Calculated c-axis phonon-limited resistivity at 300 K and shear modulus for crystals that contain niobium

This entry gives c-axis phonon-limited resistivity at 300 K and shear modulus for 8 crystals that contain niobium. The values come from PBEsol calculations in the unnamed plane-wave code.

```
crystal	c-axis phonon-limited resistivity at 300 K (μΩ cm)	shear modulus (GPa)
TaNb7 (I4/mmm)	20.1	35.08
TiNbAl2 (I4/mmm)	24.0	62.94
Nb3W5 (R32)	47.6	76.85
Nb2Mo3 (I4/mmm)	5.6	96.16
Ta2Nb4C3 (P-3m1)	25.4	101.32
Nb2GaC (P6_3/mmc)	42.0	117.48
NbAlC (R3m)	24.1	135.93
TiTa2NbC4 (I-4m2)	19.2	227.63
```

TiTa2NbC4 has the highest shear modulus in the table, 227.63 GPa. TaNb7 has the lowest shear modulus, 35.08 GPa. The shear modulus does not follow the c-axis phonon-limited resistivity at 300 K in any clear way in these data. Split the table by whether the crystals contain carbon. The 4 that do have a mean shear modulus of 145.59 GPa. The others average 67.76 GPa.